Crystals of space group P-31m that contain oxygen: computed longitudinal speed of sound and lattice parameter a

For 15 crystals of space group P-31m that contain oxygen we compute the longitudinal speed of sound and lattice parameter a with MACE-MPA-0 in MACE. The table gives the values. The formula fixes the mean atomic mass, so this column is not a calculated result.

<table>
<tr><th>crystal</th><th>longitudinal speed of sound (km/s)</th><th>mean atomic mass (u)</th><th>a (Å)</th></tr>
<tr><td>LiGaPb2O6</td><td>5.06</td><td>58.7</td><td>5.4516</td></tr>
<tr><td>SrAs2O6</td><td>6.24</td><td>37.1</td><td>4.9523</td></tr>
<tr><td>Sc2GaIn3Cu6O12</td><td>5.72</td><td>44.9</td><td>5.6638</td></tr>
<tr><td>SnSb2O6</td><td>5.00</td><td>50.9</td><td>5.3702</td></tr>
<tr><td>MnP2O6</td><td>8.25</td><td>23.7</td><td>4.5485</td></tr>
<tr><td>AlIn5Ag6O12</td><td>4.81</td><td>60.0</td><td>5.6450</td></tr>
<tr><td>LaCrTeO6</td><td>4.48</td><td>46.1</td><td>5.3371</td></tr>
<tr><td>LiInPb2O6</td><td>4.91</td><td>63.2</td><td>5.5360</td></tr>
<tr><td>PbSb2O6</td><td>4.70</td><td>60.7</td><td>5.3679</td></tr>
<tr><td>ScGaCu2O4</td><td>6.16</td><td>38.2</td><td>5.4511</td></tr>
<tr><td>BaNb2O6</td><td>5.22</td><td>46.6</td><td>5.4315</td></tr>
<tr><td>LiAlPb2O6</td><td>5.30</td><td>54.4</td><td>5.3754</td></tr>
<tr><td>Al5InAg6O12</td><td>6.18</td><td>45.4</td><td>5.1790</td></tr>
<tr><td>AlInAg2O4</td><td>5.54</td><td>52.7</td><td>5.3940</td></tr>
<tr><td>Ti6NO2</td><td>7.98</td><td>37.0</td><td>5.1574</td></tr>
</table>

Sorting by longitudinal speed of sound, we find that the mean atomic mass mostly falls as the longitudinal speed of sound rises. A comparison of LiGaPb2O6 and LaCrTeO6 runs against this tendency. LiGaPb2O6 has the higher longitudinal speed of sound of the two (5.06 km/s against 4.48 km/s), while its mean atomic mass (58.7 u) is higher than that of LaCrTeO6 (46.1 u). The longitudinal speed of sound falls steadily through the series LiAlPb2O6 5.30 km/s, LiGaPb2O6 5.06 km/s, LiInPb2O6 4.91 km/s, in which one element descends its group. Among the crystals, MnP2O6 reaches the highest longitudinal speed of sound with 8.25 km/s, while LaCrTeO6 shows the lowest longitudinal speed of sound with 4.48 km/s.